We worked through 20 titanium-doped crystals that contain carbon in VASP, computing the density of states near the Fermi level, change in volume per atom and distance to the site's neighbours of each with r2SCAN, and the results went into the table below.

| crystal | crystal structure | defect | DOS within 0.4 eV of the Fermi level (states/eV per atom) | change in volume (%) | mean distance to neighbours (Å) |
|---|---|---|---|---|---|
| VC | rock salt | Ti-doped, cell of 32 atoms | 0.5 | 0.8 | 2.1036 |
| MoC | P6_3/mmc | Ti-doped, cell of 32 atoms | 0.5 | 0.2 | 2.2209 |
| TaVC2 | P4/mmm | Ti-doped, cell of 32 atoms | 0.5 | −0.7 | 2.1421 |
| Nb2C | CdI2 type | Ti-doped, cell of 27 atoms | 0.5 | −0.5 | 2.1757 |
| ZrNb2CN2 | Immm | Ti-doped, cell of 30 atoms | 0.4 | −1.5 | 2.1985 |
| TaNbC2 | P4/mmm | Ti-doped, cell of 32 atoms | 0.3 | −0.5 | 2.2044 |
| Sc2BC2 | I4/mmm | Ti-doped, cell of 25 atoms | 0.3 | −2.0 | 2.2451 |
| Nb4Al2CN | P-3m1 | Ti-doped, cell of 32 atoms | 0.3 | −0.5 | 2.1165 |
| HfNb3C4 | R-3m | Ti-doped, cell of 32 atoms | 0.3 | −1.1 | 2.2386 |
| Ta4NbC5 | C2/m | Ti-doped, cell of 30 atoms | 0.3 | −0.5 | 2.2151 |
| Zr3HfCN3 | Pmmm | Ti-doped, cell of 32 atoms | 0.3 | −0.8 | 2.2673 |
| ZrTa2C3 | P-3m1 | Ti-doped, cell of 24 atoms | 0.3 | −1.7 | 2.2619 |
| ZrHfCN | P3m1 | Ti-doped, cell of 36 atoms | 0.3 | −0.8 | 2.2632 |
| HfTaNbC3 | I4mm | Ti-doped, cell of 30 atoms | 0.3 | −0.5 | 2.2360 |
| Hf4CN3 | Pm-3m | Ti-doped, cell of 32 atoms | 0.3 | −0.7 | 2.2674 |
| ZrNbC2 | R-3m | Ti-doped, cell of 28 atoms | 0.3 | −0.5 | 2.2417 |
| Zr2TaC2N | I4/mmm | Ti-doped, cell of 30 atoms | 0.3 | −1.4 | 2.2545 |
| HfNbC2 | R-3m | Ti-doped, cell of 28 atoms | 0.3 | −0.5 | 2.2360 |
| Hf4C3N | Pm-3m | Ti-doped, cell of 32 atoms | 0.2 | −1.1 | 2.2603 |
| HfC | rock salt | Ti-doped, cell of 32 atoms | 0.1 | −1.0 | 2.2761 |

- For distance to the site's neighbours, the range ran from 2.1036 Å for Ti-doped VC up to 2.2761 Å for Ti-doped HfC.
- On the whole, distance to the site's neighbours and density of states near the Fermi level pulled in opposite directions here. Where the distance to the site's neighbours was larger, the density of states near the Fermi level was mostly lower.
- An exception we marked was Ti-doped MoC. Its distance to the site's neighbours of 2.2209 Å was larger than the 2.1165 Å of Ti-doped Nb4Al2CN, but its density of states near the Fermi level of 0.5 states/eV per atom came out higher than the 0.3 states/eV per atom of Ti-doped Nb4Al2CN.
- For Ti-doped MoC and Ti-doped Ta4NbC5 the distance to the site's neighbours was practically the same (2.2209 Å and 2.2151 Å), while the density of states near the Fermi level was not, with 0.5 states/eV per atom for Ti-doped MoC and 0.3 states/eV per atom for Ti-doped Ta4NbC5.
- Among the 8 crystals that contain hafnium, the average distance to the site's neighbours was 2.2556 Å, against 2.1983 Å among all the others.